Calculated lattice parameter c, minimum direct gap and formation energy for crystals of space group P-4m2 that contain sulfur

The table below lists the lattice parameter c, minimum direct gap and formation energy of 8 crystals of space group P-4m2 that contain sulfur, calculated with AM05 in SIESTA 5.4.2. The mean atomic mass in the table is not a calculated result but follows directly from the chemical formula.

```
crystal  c (Å)  minimum direct gap (eV)  mean atomic mass (u)  formation energy (eV/atom)
Mg2SeS    5.83                      2.9                    40                     -1.3114
Mg2TeS    6.03                      2.0                    52                     -1.0540
Zn2SeS    5.50                      1.8                    60                     -0.6962
Cd2SeS    5.94                      0.9                    84                     -0.6035
Be2TeS    5.20                      1.7                    44                     -0.5152
Zn2TeS    5.68                      1.2                    73                     -0.4878
Cd2TeS    6.13                      0.6                    96                     -0.4377
Pb2SeS    6.69                      0.9                   131                     -0.3595
```

Ordering the crystals by lattice parameter c shows that the mean atomic mass mostly follows. Those with a larger lattice parameter c usually have a higher mean atomic mass. The trend does not hold for all pairs. The lattice parameter c of Mg2SeS is larger than that of Zn2SeS (5.83 Å against 5.50 Å), but its mean atomic mass is lower (40 u against 60 u). Mg2TeS and Zn2TeS also depart from the tendency. The lattice parameter c of Mg2TeS is larger (6.03 Å compared with 5.68 Å), but its mean atomic mass is lower, at 52 u against 73 u for Zn2TeS.